All values in the table are calculated results: the density of states near the Fermi level, formation energy and mean nearest-neighbour distance of 6 crystals that contain indium, obtained with PBE+D3(BJ) in VASP.

```json
[
  {"crystal": "NaInI4 (P3m1)", "DOS within 0.2 eV of the Fermi level (states/eV per atom)": 0.555, "formation energy (eV/atom)": -0.8549, "mean nearest-neighbour distance (Å)": 3.09},
  {"crystal": "VInAs2Cl2 (Amm2)", "DOS within 0.2 eV of the Fermi level (states/eV per atom)": 0.516, "formation energy (eV/atom)": -0.4249, "mean nearest-neighbour distance (Å)": 2.47},
  {"crystal": "InAs (NiAs type)", "DOS within 0.2 eV of the Fermi level (states/eV per atom)": 0.403, "formation energy (eV/atom)": -0.0119, "mean nearest-neighbour distance (Å)": 2.85},
  {"crystal": "InSbTe2Se (C2/m)", "DOS within 0.2 eV of the Fermi level (states/eV per atom)": 0.271, "formation energy (eV/atom)": -0.2460, "mean nearest-neighbour distance (Å)": 2.93},
  {"crystal": "GaIn2Se4 (P3m1)", "DOS within 0.2 eV of the Fermi level (states/eV per atom)": 0.447, "formation energy (eV/atom)": -0.4374, "mean nearest-neighbour distance (Å)": 2.58},
  {"crystal": "NbInSe2S2 (P3m1)", "DOS within 0.2 eV of the Fermi level (states/eV per atom)": 0.887, "formation energy (eV/atom)": -0.5323, "mean nearest-neighbour distance (Å)": 2.58}
]
```

Crystals with a higher density of states near the Fermi level mostly have a lower formation energy. VInAs2Cl2 and GaIn2Se4 depart from this pattern. The density of states near the Fermi level is higher for VInAs2Cl2 (0.516 states/eV per atom) than for GaIn2Se4 (0.447 states/eV per atom), yet the formation energy of VInAs2Cl2, at -0.4249 eV/atom, is higher than the -0.4374 eV/atom found for GaIn2Se4. Looking at the formation energy, the two ends are InAs (-0.0119 eV/atom) and NaInI4 (-0.8549 eV/atom).